**Computed density of states near the Fermi level and maximum atomic spin moment across point defects in crystals that contain iron**

The table below lists the density of states near the Fermi level and maximum atomic spin moment of 12 point defects in crystals that contain iron. All values were calculated with r2SCAN in the unnamed plane-wave code. Be aware that the structures were not relaxed with the same method. The relaxation was done earlier with PBEsol.

| crystal | crystal structure | defect | DOS within 0.4 eV of the Fermi level (states/eV per atom) | max. spin moment of an atom (μB) |
|---|---|---|---|---|
| Fe3Ni4 | R-3m | 16.7% Ga | 0.826 | 2.882 |
| FePd3 | Cu3Au type | Fe-on-Pd antisite, cell of 32 atoms | 0.673 | 3.538 |
| Fe2Ni | Immm | N interstitial, cell of 28 atoms | 0.667 | 2.876 |
| Cr2FeS4 | spinel | S interstitial, cell of 29 atoms | 0.374 | 3.009 |
| GaFe6Bi | P-6m2 | Cu-doped, cell of 24 atoms | 0.502 | 2.719 |
| Fe4CoNi2Pt | P4/mmm | Zn-doped, cell of 32 atoms | 0.697 | 2.955 |
| Ba2MnFeO6 | P4/mmm | 8.33% F | 0.133 | 3.320 |
| Fe | bcc | Co-doped, cell of 32 atoms | 0.671 | 2.720 |
| FeNi | R-3m | Pd-doped, cell of 32 atoms | 0.826 | 2.873 |
| Fe2Co3Cu3 | P4mm | 16.7% Zn | 0.670 | 2.912 |
| FeNi3B4 | Pm | Mo-doped, cell of 32 atoms | 0.320 | 1.790 |
| FeNiB2 | I-4m2 | Fe vacancy, cell of 31 atoms | 0.394 | 1.482 |

There is no clear trend linking the maximum atomic spin moment to the density of states near the Fermi level in this set. If you separate out the 6 crystals that contain nickel, their mean maximum atomic spin moment comes to 2.476 μB. The remaining crystals have a mean of 3.036 μB.